Point defects in crystals that contain ruthenium compared by maximum shift of a host atom and defect formation energy

Below are 11 point defects in crystals that contain ruthenium with their maximum shift of a host atom and defect formation energy, as calculated using SevenNet 0.13.0 with SevenNet-0.

| crystal | crystal structure | defect | max. shift of a host atom (Å) | defect formation energy (eV) |
|---|---|---|---|---|
| Al4CuRu | R-3m | Cu vacancy, cell of 23 atoms | 0.02 | 0.87 |
| TaNbRu6 | P4/mmm | Ru-on-Ta antisite, cell of 32 atoms | 0.05 | 1.40 |
| Al2Ru | Fddd | Al-on-Ru antisite, cell of 24 atoms | 0.07 | 3.18 |
| NiPd2RuGe2 | P-4m2 | Ru-on-Ni antisite, cell of 24 atoms | 0.07 | 0.53 |
| Al8CoCuRu2 | P4/mmm | Ru vacancy (next to 8 Al and 2 Co), cell of 23 atoms | 0.07 | 1.85 |
| ThRu2B2 | Fddd | Th vacancy, cell of 29 atoms | 0.14 | 3.52 |
| Sr2NbRuO6 | I4/m | O vacancy (6-fold site), cell of 29 atoms | 0.17 | 4.39 |
| RuSi | P2_13 | Si-on-Ru antisite, cell of 32 atoms | 0.24 | 0.12 |
| Ni3PdRu4Si4 | Pm | Si vacancy (next to 6 Ni, 1 Pd and 2 Ru), cell of 23 atoms | 0.26 | 2.85 |
| NiRu | R-3m | B interstitial, cell of 33 atoms | 0.30 | −0.47 |
| RuPbO4 | P-42_1m | Ru vacancy, cell of 23 atoms | 0.99 | 4.64 |

There is no evident trend linking defect formation energy to maximum shift of a host atom in the data below. The 3 crystals that contain nickel have a mean defect formation energy of 0.97 eV. The others average 2.50 eV.

Each defect is neutral, and its energy is given for atoms exchanged with the pure elements.